# Ionisation energy, minimum direct gap and electron affinity in a set of films with (10-11) faces

All 8 films with (10-11) faces in the table were run with PBE in SIESTA, and the columns give ionisation energy, minimum direct gap and electron affinity.

| crystal | crystal structure | film | ionisation energy (eV) | minimum direct gap (eV) | electron affinity (eV) |
|---|---|---|---|---|---|
| NaNbO3(10-11) | – | 9 Å, O at the surface | 6.107 | 3.891 | 2.38 |
| BaCd2As2(10-11) | P-3m1 | 7.1 Å | 3.471 | 0.848 | 2.62 |
| Al2O3(10-11) | R-3c | 6.0 Å | 8.088 | 4.847 | 3.24 |
| Na2Nb2SO5(10-11) | – | 9 Å, S at the surface | 6.082 | 2.822 | 3.34 |
| Na2Nb2SeO5(10-11) | – | 9 Å, Se at the surface | 6.046 | 2.477 | 3.63 |
| LiNbO3(10-11) | R-3 | 4.3 Å | 6.899 | 3.273 | 3.75 |
| TiO2(10-11) | P3_121 | 7.8 Å | 7.776 | 3.471 | 4.43 |
| In2O3(10-11) | R-3c | 4.6 Å | 5.762 | 1.071 | 4.69 |

Al2O3(10-11) has the largest minimum direct gap here (4.847 eV), and BaCd2As2(10-11) the smallest (0.848 eV). Mostly, the crystals with a larger minimum direct gap also show a higher ionisation energy. Against the tendency, NaNbO3(10-11) and LiNbO3(10-11) stand the other way round in ionisation energy: NaNbO3(10-11) has the larger minimum direct gap (3.891 eV vs. 3.273 eV), but an ionisation energy of 6.107 eV, which is lower than 6.899 eV.